## Crystals of space group Pm: density of states near the Fermi level and lattice parameter b

This table gathers calculated density of states near the Fermi level and lattice parameter b for 10 crystals of space group Pm. The calculations were done in SIESTA with revPBE.

\begin{tabular}{lrr}
\hline
crystal & DOS within 0.2 eV of the Fermi level (states/eV per atom) & b (Å) \\
\hline
NiPt3Si4 & 0.299 & 3.57 \\
Ni2PdPtSi4 & 0.283 & 3.45 \\
Ni3PdSi4 & 0.294 & 3.37 \\
HfTi3Si4 & 0.312 & 3.70 \\
Ni2PtIrSi4 & 0.284 & 3.49 \\
TiPdPt2Si4 & 0.587 & 3.51 \\
PdIr3Si3Ge & 0.236 & 3.47 \\
Ni3PtSi4 & 0.294 & 3.43 \\
Zn2SnPb & 0.408 & 4.23 \\
Ni3Ag2PdSn2 & 0.628 & 4.52 \\
\hline
\end{tabular}

As a rule of thumb for this table, the lattice parameter b is larger in crystals whose density of states near the Fermi level is higher. The tendency does not hold everywhere. Compare Ni3PdSi4 and PdIr3Si3Ge: the density of states near the Fermi level is 0.294 states/eV per atom for Ni3PdSi4 and 0.236 states/eV per atom for PdIr3Si3Ge, while the lattice parameter b is 3.37 Å for Ni3PdSi4 and 3.47 Å for PdIr3Si3Ge, so the lattice parameter b of Ni3PdSi4 is smaller. The tendency does not hold for TiPdPt2Si4 and HfTi3Si4 either. The density of states near the Fermi level is higher for TiPdPt2Si4 (0.587 states/eV per atom) than for HfTi3Si4 (0.312 states/eV per atom), but the lattice parameter b of TiPdPt2Si4 is smaller, 3.51 Å as opposed to 3.70 Å. Ni3Ag2PdSn2 has the highest density of states near the Fermi level here, 0.628 states/eV per atom, while PdIr3Si3Ge has the lowest density of states near the Fermi level, 0.236 states/eV per atom.